The values in the following table are surface energy and mean nearest-neighbour distance for 11 films with (001) faces that contain palladium, all computed with MEAM in LAMMPS 22 Jul 2025.

| crystal | crystal structure | film | surface energy (J/m²) | mean nearest-neighbour distance (Å) |
|---|---|---|---|---|
| Ni5Pd(001) | P2/m | 6.1 Å | 1.637 | 2.5191 |
| Pd(001) | fcc | 9.8 Å | 1.735 | 2.7270 |
| AlPd8(001) | I4/mmm | 5.8 Å | 1.750 | 2.6670 |
| NiPd(001) | C2/m | 13.0 Å | 1.776 | 2.5761 |
| Ni3Pd2(001) | Immm | 13.3 Å | 1.825 | 2.5260 |
| CoPd(001) | Fd-3m | 5.6 Å | 1.990 | 2.5527 |
| Ni4Pd(001) | C2/m | 5.3 Å | 2.005 | 2.5129 |
| Co2Pd(001) | Immm | 11.9 Å | 2.109 | 2.5495 |
| Ti2Pd3(001) | Cmcm | 6.9 Å | 2.169 | 2.6740 |
| Co3Pd2(001) | C2/m | 12.3 Å | 2.195 | 2.5423 |
| V4Pd5(001) | I4/mmm | 7.4 Å | 2.323 | 2.6666 |

Across these crystals, the surface energy does not follow the mean nearest-neighbour distance in any obvious way. V4Pd5(001) has the highest surface energy here, at 2.323 J/m², and Ni5Pd(001) the lowest, at 1.637 J/m².